# Table of effective electron mass and effective hole mass: crystals that contain nitrogen

ABINIT calculations with LDA gave the effective electron mass and effective hole mass of the 6 crystals that contain nitrogen set out in the table. The crystal structures had been relaxed beforehand with PBE. The column of mean atomic mass comes from the chemical formula, not from the calculations.

| crystal | electron mass (mₑ) | hole mass (mₑ) | mean atomic mass (u) |
|---|---|---|---|
| ScGaN2 (P3m1) | 0.21 | 2.533 | 36 |
| BN (wurtzite) | 0.42 | 0.701 | 12 |
| Sc3InN4 (Cmmm) | 0.29 | 0.421 | 38 |
| GaN (wurtzite) | 0.16 | 0.390 | 42 |
| CaZn2N2 (P-3m1) | 0.10 | 0.244 | 40 |
| SrZn2N2 (P-3m1) | 0.07 | 0.178 | 49 |

Effective electron mass runs from 0.07 mₑ for SrZn2N2 up to 0.42 mₑ for BN. By and large, the mean atomic mass falls as the effective electron mass rises. Crystals whose effective electron mass is larger tend to have a mean atomic mass that is lower. Compare Sc3InN4 and ScGaN2. Although Sc3InN4 has the larger effective electron mass (0.29 mₑ, with 0.21 mₑ for ScGaN2), its mean atomic mass is higher, at 38 u against 36 u.